**Lattice parameter c and minimum direct gap for crystals of space group C2/c**

For 10 crystals of space group C2/c, the table shows lattice parameter c and minimum direct gap. These are results of r2SCAN calculations run in GPAW.

| crystal | c (Å) | minimum direct gap (eV) |
|---|---|---|
| LaNbSe4 | 6.52 | 0.43 |
| PtP2 | 5.84 | 0.49 |
| NiP2 | 5.60 | 0.57 |
| SiGe2 | 6.85 | 0.88 |
| SiGe | 6.80 | 0.90 |
| NaSbS2 | 6.86 | 1.22 |
| Na2PbO2 | 6.02 | 2.39 |
| SrC2 | 7.72 | 2.86 |
| CaC2 | 7.33 | 3.00 |
| MgC2 | 7.08 | 3.99 |

Of the crystals listed, MgC2 has the largest minimum direct gap (3.99 eV). The smallest belongs to LaNbSe4 (0.43 eV). The tendency is for the lattice parameter c to be larger in crystals whose minimum direct gap is larger. Na2PbO2 goes against this. Its minimum direct gap is larger than that of SiGe2 (2.39 eV against 0.88 eV), yet its lattice parameter c is smaller (6.02 Å against 6.85 Å). A further exception is NiP2 against LaNbSe4. Its minimum direct gap is larger, 0.57 eV to 0.43 eV, but its lattice parameter c, 5.60 Å, is smaller than the 6.52 Å of LaNbSe4. Mean minimum direct gap: 3.28 eV for the 3 crystals that contain carbon, 0.98 eV for the rest. In the series MgC2 3.99 eV, CaC2 3.00 eV, SrC2 2.86 eV, one element moves down a group and the minimum direct gap falls at each step.